## Calculated outward shift of the neighbours, defect formation energy and maximum shift of a host atom for point defects in crystals that contain gallium

We calculated the outward shift of the neighbours, defect formation energy and maximum shift of a host atom of 7 point defects in crystals that contain gallium with LDA in the unnamed code. The table gives the values.

| crystal | crystal structure | defect | mean outward shift of neighbours (Å) | defect formation energy (eV) | max. shift of a host atom (Å) |
|---|---|---|---|---|---|
| GaInSbAs | R3m | Sb-on-Ga antisite, cell of 52 atoms | 0.23 | 1.12 | 0.33 |
| Ga4PN3 | P-43m | N-on-P antisite, cell of 64 atoms | -0.24 | -1.98 | 0.24 |
| Al5GaAs3P2N | Cm | P-on-As antisite (site 2 of 3), cell of 36 atoms | -0.06 | -0.30 | 0.07 |
| GaCuGe2O6 | R3 | Ge vacancy (site 1 of 2), cell of 39 atoms | 0.11 | 2.78 | 0.75 |
| GaAlAs2 | P-4m2 | As-on-Ga antisite, cell of 64 atoms | 0.14 | 2.03 | 0.14 |
| AlGaO3 | R3c | Al-on-Ga antisite, cell of 40 atoms | -0.05 | -3.02 | 0.06 |
| AlGa2InO6 | R3 | Al vacancy, cell of 39 atoms | 0.20 | 12.80 | 0.33 |

In this set, the defect formation energy was highest for the Al vacancy in AlGa2InO6, with 12.80 eV, and lowest for the Al-on-Ga antisite in AlGaO3, with -3.02 eV. Across the table, the defect formation energy was generally higher for crystals whose maximum shift of a host atom was larger. Against this tendency, the Sb-on-Ga antisite in GaInSbAs had a larger maximum shift of a host atom than the As-on-Ga antisite in GaAlAs2 (0.33 Å against 0.14 Å) but a defect formation energy that was lower (1.12 eV against 2.03 eV). We considered neutral defects only, and their energies assumed that atoms were exchanged with the pure elements.